## Films with (10-10) faces that contain germanium, calculated surface energy and mean nearest-neighbour distance

Each row gives the surface energy and mean nearest-neighbour distance of one of 8 films with (10-10) faces that contain germanium, as calculated with SevenNet-0 in SevenNet.

| crystal | crystal structure | film | surface energy (J/m²) | mean nearest-neighbour distance (Å) |
|---|---|---|---|---|
| ZrGe2O6(10-10) | P-31m | 12.7 Å | 1.416 | 1.885 |
| HfMnGe(10-10) | P-62m | 17.0 Å | 1.919 | 2.565 |
| TiPdGe(10-10) | P-62m | 3.8 Å | 1.446 | 2.565 |
| GeTe(10-10) | NiAs type | 7.4 Å | 0.189 | 2.862 |
| TiCoGe(10-10) | P-62m | 21.1 Å | 1.948 | 2.455 |
| Si2GeC(10-10) | P6_3mc | 8.8 Å | 0.454 | 2.018 |
| FeGe(10-10) | P6/mmm | 5.7 Å | 1.494 | 2.433 |
| CaGe2(10-10) | P6_3mc | 10.4 Å | 0.643 | 2.680 |

The largest mean nearest-neighbour distance in the table belongs to GeTe(10-10) (2.862 Å), the smallest to ZrGe2O6(10-10) (1.885 Å). In this table, surface energy and mean nearest-neighbour distance show no clear relation.